**Calculated volume per atom, density of states near the Fermi level and formation energy of crystals that contain tungsten**

The table below lists volume per atom, density of states near the Fermi level and formation energy for 17 crystals that contain tungsten, all calculated at the r2SCAN+SOC level with the unnamed plane-wave code.

| crystal | structure | volume per atom (Å³) | DOS within 0.2 eV of the Fermi level (states/eV per atom) | formation energy (eV/atom) |
|---|---|---|---|---|
| Ti3Cu2W | P4/mmm | 14.897 | 1.2 | −0.034 |
| Ti2W | Cmcm | 16.468 | 1.2 | 0.135 |
| Ti2TaW5 | I4/mmm | 16.067 | 1.1 | 0.004 |
| TiIrRuW | P4mm | 15.041 | 0.9 | −0.218 |
| Hf2TaWN2 | P4mm | 14.348 | 0.8 | −0.525 |
| TaWGe | P4/nmm | 16.356 | 0.6 | −0.038 |
| ZrW2MoN2 | Amm2 | 13.196 | 0.6 | −0.411 |
| W3N | P6_322 | 13.206 | 0.5 | −0.013 |
| WMoN | Imma | 12.134 | 0.5 | −0.216 |
| W3Mo | Cmmm | 15.855 | 0.4 | 0.007 |
| TaAl6W | P4/mmm | 15.258 | 0.4 | −0.243 |
| Hf2WC3 | I4/mmm | 11.628 | 0.3 | −0.677 |
| Ti3WC4 | I4/mmm | 10.100 | 0.3 | −0.846 |
| WP2 | C2/m | 14.702 | 0.3 | −0.364 |
| NbW2Si6 | Fmmm | 13.780 | 0.3 | −0.338 |
| TiAl6W | P4/mmm | 15.134 | 0.3 | −0.312 |
| Ta2WCN2 | Pm | 11.289 | 0.1 | −0.745 |

In general, the formation energy is higher where the volume per atom is larger, with some exceptions. For TiAl6W and W3N, things go the other way: TiAl6W leads in volume per atom with 15.134 Å³ against 13.206 Å³, but its formation energy is lower, at −0.312 eV/atom compared with −0.013 eV/atom. In the comparison of WP2 with WMoN, we found a further exception. Here WP2 has the larger volume per atom (14.702 Å³ versus 12.134 Å³ for WMoN), and still its formation energy is lower (−0.364 eV/atom versus −0.216 eV/atom). For formation energy, the range runs from −0.846 eV/atom for Ti3WC4 up to 0.135 eV/atom for Ti2W.

Some of these crystals exist only on paper, and calculations like these do not tell whether all of them can be made.